The table lists the maximum shift of a host atom, outward shift of the neighbours and maximum gap near the Fermi level of 17 point defects in crystals that contain tin, which we calculate with r2SCAN in VASP.

```
crystal     crystal structure                                                             defect  max. shift of a host atom (Å)  mean outward shift of neighbours (Å)  max. gap near the Fermi level (eV)
SiGeSnN4                 Imma                                       Sn vacancy, cell of 27 atoms                          0.503                                   0.2                               0.404
SiGe2Sn3N8               Imm2                                Sn-on-Ge antisite, cell of 28 atoms                          0.129                                   0.1                               1.424
KSnP                   P6_3mc                                        K vacancy, cell of 23 atoms                          0.058                                   0.0                               1.191
SiGeSn2O8                Immm          O vacancy (next to 1 Ge, 1 Si and 1 Sn), cell of 23 atoms                          0.700                                  -0.2                               2.176
Si5GeSn2                P-42m                                Sn-on-Ge antisite, cell of 32 atoms                          0.142                                   0.1                               0.585
Si5SnC6                    C2                   Si-on-C antisite (site 3 of 3), cell of 36 atoms                          0.265                                   0.3                               1.159
Ge3SnO8                    P2                          O vacancy (site 3 of 4), cell of 23 atoms                          0.266                                  -0.1                               1.858
Ge3SnSe3S                 R3m                                       Sn vacancy, cell of 31 atoms                          0.737                                   0.0                               0.740
K5SnAs3                P2_1/c                         As vacancy (6-fold site), cell of 35 atoms                          0.381                                  -0.1                               0.410
Hf2SnS6                     –  Sn-on-S antisite (next to 2 Hf and 1 Sn), sheet, cell of 27 atoms                          0.517                                   0.1                               0.478
Hf2Sn2TeS7                 Cm                          S vacancy (site 3 of 5), cell of 23 atoms                          0.493                                   0.1                               0.583
Si3Sn3N8                   C2                          N vacancy (site 3 of 4), cell of 27 atoms                          0.377                                   0.2                               0.852
Sn3Se2S4                    –                                Se vacancy, sheet, cell of 26 atoms                          0.571                                   0.1                               0.939
BeSnAs2                 I-42d                                       Be vacancy, cell of 31 atoms                          0.090                                  -0.1                               0.730
HfSn3O8                  Cmmm                         Sn vacancy (site 1 of 2), cell of 23 atoms                          0.470                                   0.1                               1.697
Ba2TiSnO6               Fm-3m                                Sn-on-Ti antisite, cell of 40 atoms                          0.053                                   0.1                               3.107
Pt2SnSe3S3                  –                  Se vacancy (site 3 of 3), sheet, cell of 26 atoms                          0.215                                   0.1                               0.449
```

Of all crystals listed, the Sn-on-Ti antisite in Ba2TiSnO6 shows the largest maximum gap near the Fermi level, at 3.107 eV, while the Sn vacancy in SiGeSnN4 shows the smallest, at 0.404 eV. Knowing the maximum shift of a host atom of a crystal here says little about its maximum gap near the Fermi level.